Formation energy and mean nearest-neighbour distance across crystals of space group F-43m

For each of 8 crystals of space group F-43m, the table shows the formation energy and mean nearest-neighbour distance. These are calculated values (PET-OMat-S+D3(BJ), UPET).

| crystal | formation energy (eV/atom) | mean nearest-neighbour distance (Å) |
|---|---|---|
| ZnSnN2 | 0.00 | 2.048 |
| CsNaMnH6 | -0.05 | 1.944 |
| CsRbMnH6 | -0.14 | 1.981 |
| Cd8TeSe6S | -0.53 | 2.630 |
| Al5AuS8 | -1.04 | 2.335 |
| Al5AgS8 | -1.08 | 2.335 |
| Al5CuS8 | -1.13 | 2.290 |
| CsRbScTlCl6 | -2.14 | 2.821 |

By formation energy, ZnSnN2 comes out on top with 0.00 eV/atom and CsRbScTlCl6 at the bottom with -2.14 eV/atom. Where the mean nearest-neighbour distance is larger, the formation energy is usually lower.

The tendency does not hold for Cd8TeSe6S and Al5CuS8. With 2.630 Å, Cd8TeSe6S has a larger mean nearest-neighbour distance than Al5CuS8 (2.290 Å), while its formation energy, -0.53 eV/atom, is higher than that of Al5CuS8 (-1.13 eV/atom). Swapping one element for the next one down its group raises the formation energy each time: Al5CuS8 -1.13 eV/atom, Al5AgS8 -1.08 eV/atom, Al5AuS8 -1.04 eV/atom. A calculation like this says nothing about whether each crystal can be made. A few of them are known only on paper.